# Calculated distance to the site's neighbours and density of states near the Fermi level of point defects in crystals that contain tin

What follows is a table of distance to the site's neighbours and density of states near the Fermi level for 7 point defects in crystals that contain tin, computed with VASP at the PBEsol level.

```
crystal      crystal structure                      defect  mean distance to neighbours (Å)  DOS within 0.4 eV of the Fermi level (states/eV per atom)
Si3Ge2Sn                  P3m1   B-doped, cell of 24 atoms                             2.18                                                      0.098
Mg2Sn             antifluorite  Al-doped, cell of 24 atoms                             2.83                                                      0.181
Si4Sn3                     R3m                    12.5% Al                             2.61                                                      0.220
NbSnS2                P6_3/mmc                       25% O                             2.19                                                      0.297
Cu3Au3Sn5Bi               P3m1                    16.7% Ag                             2.85                                                      0.367
InCdAu2Sn                P-6m2                      25% Ag                             2.88                                                      0.390
ScSn3                 P6_3/mmc                      25% Lu                             3.25                                                      0.544
```

Across the table, crystals with a higher density of states near the Fermi level tend to have a larger distance to the site's neighbours as well, although the trend is not strict. One departure from this trend is NbSnS2 with 25% O: its density of states near the Fermi level of 0.297 states/eV per atom is higher than that of Al-doped Mg2Sn (0.181 states/eV per atom), yet its distance to the site's neighbours, 2.19 Å, is smaller than the 2.83 Å of Al-doped Mg2Sn. The distance to the site's neighbours ranges from 2.18 Å for B-doped Si3Ge2Sn up to 3.25 Å for ScSn3 with 25% Lu.